# Computed elastic constant C11, effective electron mass and shear modulus for crystals of two elements

Calculated values of elastic constant C11, effective electron mass and shear modulus for 8 crystals of two elements are collected in the table. All calculations used PBEsol and were run in Quantum ESPRESSO 7.5.

| crystal | C11 (GPa) | electron mass (mₑ) | shear modulus (GPa) |
|---|---|---|---|
| AgI (zinc blende) | 39.14 | 0.15 | 6.5 |
| Na3Sb (P6_3/mmc) | 42.99 | 0.07 | 12.7 |
| BaF2 (fluorite) | 95.06 | 0.48 | 26.0 |
| Li2S (antifluorite) | 85.85 | 0.39 | 33.6 |
| CaS (rock salt) | 139.06 | 0.40 | 42.1 |
| Y2O3 (P-3m1) | 258.73 | 0.78 | 51.2 |
| SiGe (P-3m1) | 159.28 | 0.21 | 53.0 |
| ZrO2 (fluorite) | 550.91 | 0.76 | 111.2 |

Ordered by effective electron mass, the crystals fall roughly into the same order of elastic constant C11. The trend does not hold for BaF2 relative to SiGe. The effective electron mass is larger for BaF2 (0.48 mₑ) than for SiGe (0.21 mₑ), while the elastic constant C11 is lower for BaF2 (95.06 GPa) than for SiGe (159.28 GPa). At the top of the effective electron mass scale stands Y2O3 with 0.78 mₑ, at the bottom Na3Sb with 0.07 mₑ.